### Calculated electron affinity, band gap and ionisation energy of films with (110) faces

Each of the 8 films with (110) faces below was calculated with HSE06 in Quantum ESPRESSO, and the table gives the resulting electron affinity, band gap and ionisation energy. The crystal structures were relaxed beforehand with r2SCAN, a different method from the one used for these values.

| crystal | crystal structure | film | electron affinity (eV) | band gap (eV) | ionisation energy (eV) |
|---|---|---|---|---|---|
| LiCl(110) | rock salt | 9.0 Å | 1.36 | 6.147 | 7.505 |
| SrH2(110) | fluorite | 8.3 Å | 1.38 | 2.607 | 3.986 |
| NaHS(110) | P2_1/m | 8.7 Å | 1.49 | 4.245 | 5.733 |
| Ba2S3(110) | I4_1md | 4.2 Å | 2.07 | 2.767 | 4.837 |
| NbN(110) | I4_1md | 5.1 Å | 2.46 | 0.575 | 3.031 |
| Si(110) | Ia-3 | 7.0 Å, H-capped | 3.30 | 1.803 | 5.099 |
| LaVO4(110) | I4_1/amd | 7.9 Å | 3.76 | 4.370 | 8.127 |
| BP(110) | zinc blende | 9.6 Å | 4.84 | 1.283 | 6.120 |

As a tendency, the crystals with the larger band gaps are also those with the higher ionisation energies, with some exceptions. This does not hold for Ba2S3(110) against BP(110). With 2.767 eV its band gap is larger than the 1.283 eV of BP(110), but its ionisation energy is lower: 4.837 eV compared with 6.120 eV. Of the crystals in the table, LiCl(110) has the largest band gap, 6.147 eV, and NbN(110) the smallest, 0.575 eV.